Calculated change in volume per atom and distance to the site's neighbours of point defects in crystals that contain tantalum

This table lists 20 point defects in crystals that contain tantalum together with their change in volume per atom and distance to the site's neighbours, each computed with MACE-MPA-0 as implemented in MACE.

```
crystal     crystal structure                      defect  change in volume (%)  mean distance to neighbours (Å)
TaCrO4                   Cmmm   W-doped, cell of 24 atoms                   0.3                             2.01
TaRuSb           half-Heusler  Co-doped, cell of 24 atoms                  −1.1                             2.62
Ta4NbC5                  R-3m  Si-doped, cell of 40 atoms                   2.1                             2.40
TaWCN                    Pmm2   P-doped, cell of 32 atoms                   2.6                             2.33
Ta5NbN6                 P-62m                     5.56% C                   0.5                             2.14
TaMnFe4                P6_3mc                    16.7% Hf                   0.9                             2.84
TaNbC2                   R-3m   O-doped, cell of 28 atoms                   0.7                             2.37
Ta3NbN4                    Pm                    8.33% Zr                   1.5                             2.17
Ta2O5                    Cmmm                    8.33% Bi                   2.0                             2.13
TaWMo2                Heusler  Hf-doped, cell of 32 atoms                   1.0                             2.83
TaVBe2B2                P-6m2  Mo-doped, cell of 24 atoms                   0.9                             2.38
Ta2Si3C5                  R3m   P-doped, cell of 30 atoms                   2.6                             2.30
ZrTi2TaSi8               Pmm2                    12.5% Sb                   6.0                             2.71
TaNbN2                   Imm2   O-doped, cell of 32 atoms                   0.2                             2.26
Ta4N5                    I4/m  As-doped, cell of 36 atoms                   2.7                             2.45
TaNb3N4                 P-6m2  Sn-doped, cell of 32 atoms                   1.1                             2.30
TaNbAl6                  C2/m                    5.56% Ge                  −0.2                             2.80
TiTaO4                 I4_1md  Co-doped, cell of 36 atoms                   0.0                             2.12
YTaO4                    P2/c                     3.12% N                   0.8                             1.86
TaNbCo4                 P-3m1                      25% Zr                   1.1                             2.86
```

The distance to the site's neighbours is largest for TaNbCo4 with 25% Zr, at 2.86 Å, and smallest for YTaO4 with 3.12% N, at 1.86 Å. Within this set, the distance to the site's neighbours shows no evident dependence on the change in volume per atom. Averaged over the 4 crystals that contain oxygen, the distance to the site's neighbours is 2.03 Å. For the other crystals the mean is 2.48 Å.